**Density of states near the Fermi level and volume per atom computed for a set of crystals that contain tungsten**

Using PBEsol in VASP, we computed the density of states near the Fermi level and volume per atom of 14 crystals that contain tungsten. The table summarizes these results.

| crystal | structure | DOS within 0.2 eV of the Fermi level (states/eV per atom) | volume per atom (Å³) |
|---|---|---|---|
| W2MoN3 | P-6m2 | 0.54 | 10.06 |
| Ta2W3 | R-3m | 0.40 | 16.38 |
| NbAl6W2 | C222 | 0.77 | 15.57 |
| WMo3N4 | P2/m | 0.44 | 9.84 |
| V3WC4 | P-3m1 | 0.84 | 9.44 |
| Co2W | cubic Laves | 1.61 | 11.60 |
| HfAlWC | P-6m2 | 0.53 | 14.45 |
| Ir2RuW | Pmm2 | 0.59 | 14.20 |
| W7Mo | P-4m2 | 0.33 | 15.92 |
| ZrTi2WSi4 | I-4m2 | 0.55 | 16.48 |
| NbW | P2_1/m | 0.62 | 16.43 |
| W4Mo3 | I4mm | 0.79 | 15.91 |
| VWN2 | Amm2 | 0.48 | 9.27 |
| AlW3Mo4 | P2 | 0.55 | 15.38 |

No systematic dependence of the density of states near the Fermi level on the volume per atom appears in these data.